# Calculated change in volume per atom, substitution energy, density of states near the Fermi level and distance to the site's neighbours for point defects in crystals that contain aluminium

These 7 point defects in crystals that contain aluminium are listed with their change in volume per atom, substitution energy, density of states near the Fermi level and distance to the site's neighbours, which we calculated with BEEF-vdW in VASP.

\begin{tabular}{lrrrrrr}
\hline
crystal & crystal structure & defect & change in volume (\%) & substitution energy (eV) & DOS within 0.4 eV of the Fermi level (states/eV per atom) & mean distance to neighbours (Å) \\
\hline
TiAlCu2 & Heusler & Ga-doped, cell of 32 atoms & -0.028 & 0.3 & 0.509 & 2.64 \\
AlCo & CsCl type & Ge-doped, cell of 32 atoms & 0.192 & 1.1 & 0.594 & 2.45 \\
AlNi7 & Fm-3m & Zn-doped, cell of 32 atoms & 0.227 & 1.1 & 1.284 & 2.53 \\
Ti3AlC & Pm-3m & Nb-doped, cell of 40 atoms & 0.371 & 0.6 & 0.733 & 2.15 \\
AlCo2Si2 & P-3m1 & As-doped, cell of 45 atoms & 0.690 & 1.1 & 0.337 & 2.62 \\
Al3Pt2 & P-3m1 & Sn-doped, cell of 45 atoms & 1.151 & 1.4 & 0.196 & 2.92 \\
AlNi & CsCl type & Mg-doped, cell of 32 atoms & 2.446 & 2.0 & 0.421 & 2.65 \\
\hline
\end{tabular}

The density of states near the Fermi level spans from Sn-doped Al3Pt2, at 0.196 states/eV per atom, to Zn-doped AlNi7, at 1.284 states/eV per atom. As the density of states near the Fermi level goes up, the distance to the site's neighbours mostly goes down. The trend fails for Ga-doped TiAlCu2 and As-doped AlCo2Si2. Ga-doped TiAlCu2 leads in density of states near the Fermi level, 0.509 states/eV per atom to 0.337 states/eV per atom, and yet its distance to the site's neighbours of 2.64 Å is larger than the 2.62 Å of As-doped AlCo2Si2. The defect energies are for neutral defects, with atoms exchanged with the pure elements.